Values of lattice parameter a, net spin moment per atom and formation energy were computed with PBE+U in VASP 6.6.1 for 7 crystals of space group Pnma that contain iridium. They are listed below. Values of the mean atomic mass follow from the composition and were not obtained from the calculations.

```
crystal	a (Å)	net moment per atom (μB)	mean atomic mass (u)	formation energy (eV/atom)
GdIrSn	7.101	2.4	156	-0.78
EuInIr	7.566	2.3	153	-0.41
GdIr2Si	7.098	1.8	142	-0.82
GdIrGe	6.997	0.0	141	-0.86
EuIrGe	7.493	2.4	139	-0.56
LiEuIr	7.220	2.3	117	-0.09
GdIrC2	6.429	1.8	93	0.09
```

There is a tendency for the net spin moment per atom to be larger in crystals whose lattice parameter a is larger. The trend is broken by EuInIr and GdIrSn. With 7.566 Å, EuInIr has a larger lattice parameter a than GdIrSn with 7.101 Å, but the net spin moment per atom of EuInIr (2.3 μB) is smaller than that of GdIrSn (2.4 μB).